### Calculated electron affinity and band gap of films that contain gallium

Here you will find 9 films that contain gallium with their electron affinity and band gap, each value calculated using vdW-DF2 as implemented in SIESTA. Structures were relaxed with PBEsol first, and the properties were then calculated on those fixed structures with a different method.

| crystal | crystal structure | film | electron affinity (eV) | band gap (eV) |
|---|---|---|---|---|
| GaInN2(010) | Cm | 5.0 Å | 4.987 | 0.6 |
| Ga2O3(100) | C2/m | 17.9 Å | 5.246 | 2.2 |
| GaInP2(110) | I-42d | 4.0 Å | 3.784 | 1.8 |
| GaN(10-10) | wurtzite | 11.0 Å | 4.314 | 1.6 |
| Al2Ga2InP5(11-20) | R3m | 7.8 Å | 4.116 | 1.5 |
| GaInSbAs(11-20) | R3m | 6.5 Å | 4.522 | 0.3 |
| GaAgSe2(110) | I-42d | 8.4 Å | 4.479 | 1.4 |
| AlGaInN3(11-20) | P3m1 | 8.1 Å | 4.535 | 1.0 |
| InGaZnO4(11-20) | R3m | 8.3 Å | 4.921 | 1.5 |

The largest electron affinity in the table belongs to Ga2O3(100), at 5.246 eV. At the other end, GaInP2(110) has the smallest electron affinity, at 3.784 eV. Within this table, the electron affinity and the band gap look unrelated. GaInSbAs(11-20) and GaAgSe2(110) have nearly the same electron affinity (4.522 eV and 4.479 eV), but their band gaps differ clearly: 0.3 eV against 1.4 eV.